Listed here are 12 crystals of space group I4_1/amd together with their mean nearest-neighbour distance and minimum direct gap. The calculations used PBEsol as implemented in VASP 6.6.1.

```
crystal  mean nearest-neighbour distance (Å)  minimum direct gap (eV)
BiPO4                                  1.697                     4.62
LuTaO4                                 1.905                     4.23
BaAg2O2                                2.161                     1.83
ThGeO4                                 1.861                     4.08
Mn2ZnO4                                1.922                     0.64
LuAsO4                                 1.793                     3.67
MgHfN2                                 2.184                     0.69
SrLi4N2                                2.056                     1.24
Li4PbN2                                2.055                     0.23
ZrS2                                   2.528                     0.53
TaInO4                                 2.007                     2.87
ScGaN2                                 2.065                     1.45
```

The minimum direct gap is largest for BiPO4 and smallest for Li4PbN2, at 4.62 eV and 0.23 eV respectively. As a rule, the entries with a larger minimum direct gap are those with a smaller mean nearest-neighbour distance.

BaAg2O2 and Mn2ZnO4 go against this: BaAg2O2 has the larger minimum direct gap of the two (1.83 eV against 0.64 eV), yet its mean nearest-neighbour distance is larger, 2.161 Å against 1.922 Å. For the 7 entries that contain oxygen, the mean minimum direct gap comes to 3.13 eV, while the rest come to 0.83 eV.